**Calculated values of ionisation energy, electron affinity and band gap for films that contain silicon**

All values in the table below are results of calculations with PBEsol+D3(BJ) in VASP. They give the ionisation energy, electron affinity and band gap of 6 films that contain silicon. The structures used here are those obtained earlier by relaxation with PBEsol.

| crystal | crystal structure | film | ionisation energy (eV) | electron affinity (eV) | band gap (eV) |
|---|---|---|---|---|---|
| SiGe3Sn2(010) | Cm | 6.3 Å, H-capped | 4.62 | 3.456 | 1.2 |
| ZnSiN2(11-20) | P3m1 | 7.6 Å | 5.23 | 4.145 | 1.1 |
| Si2GeN4(001) | P2_1/m | 13.6 Å | 7.28 | 4.155 | 3.1 |
| SiGe2Pb(11-20) | R3m | 4.2 Å | 4.70 | 4.422 | 0.3 |
| Si3N4(0001) | P6_3/m | 4.4 Å | 5.89 | 4.677 | 1.2 |
| SiO2(110) | C222_1 | 13.1 Å | 6.96 | 4.914 | 2.0 |

The band gap ranges from 0.3 eV for SiGe2Pb(11-20) to 3.1 eV for Si2GeN4(001). The ionisation energy and the band gap tend to rise together across the table. A counterexample is provided by ZnSiN2(11-20) and SiGe3Sn2(010). The ionisation energy is 5.23 eV for ZnSiN2(11-20) and 4.62 eV for SiGe3Sn2(010), so that of ZnSiN2(11-20) is higher. The band gap is 1.1 eV for ZnSiN2(11-20) and 1.2 eV for SiGe3Sn2(010), so that of ZnSiN2(11-20) is smaller.